# A table of density and lattice parameter a for crystals with the diamond structure

The density and lattice parameter a shown below were not measured but calculated, with r2SCAN in VASP, for 14 crystals with the diamond structure.

```
crystal  density (g/cm³)   a (Å)
C                   3.54  3.5624
Be                  1.00  4.9346
Cr                  5.32  5.0672
Tc                  7.70  5.5027
Pt                 13.82  5.7234
W                  12.49  5.8044
Nb                  6.13  5.8624
Al                  1.64  6.0207
As                  4.43  6.0669
Au                 11.60  6.0872
Cl                  1.79  6.4113
Te                  4.62  7.1576
Bi                  7.33  7.2348
Ba                  4.01  7.6901
```

If we sort the table by lattice parameter a, Ba comes out on top with 7.6901 Å, and C sits at the bottom with 3.5624 Å. For these crystals, the lattice parameter a varies without any clear link to the density.